All entries in the table below, the formation energy and band gap of 8 crystals that contain zinc, are results of calculations with PBEsol performed in GPAW 26.7.0.

```
crystal      structure  formation energy (eV/atom)  band gap (eV)
Zn3SnTeSe2S       Pmm2                     -0.3452           0.00
Li2Zn5Pt5         Cmm2                     -0.3508           0.00
Zn2Cd2Te3S          Pm                     -0.3917           0.00
Zn2SnS3           P3m1                     -0.5736           0.38
BaZn2As2        I4/mmm                     -0.6470           0.00
MgZn2Se3          Immm                     -0.6773           0.00
MgZn4CdS6           C2                     -0.8879           1.98
ZnCdC2O6           R32                     -1.4447           3.16
```

The formation energy is highest for Zn3SnTeSe2S (-0.3452 eV/atom) and lowest for ZnCdC2O6 (-1.4447 eV/atom). The band gap and the formation energy broadly run against each other: where the band gap is larger, the formation energy is usually lower. Compare Zn2SnS3 with MgZn2Se3. Although Zn2SnS3 has the larger band gap (0.38 eV versus 0.00 eV), its formation energy of -0.5736 eV/atom is higher than that of MgZn2Se3, which is -0.6773 eV/atom. Averaged over the 3 crystals that contain cadmium, the formation energy is -0.9081 eV/atom, compared with -0.5188 eV/atom for the remaining ones.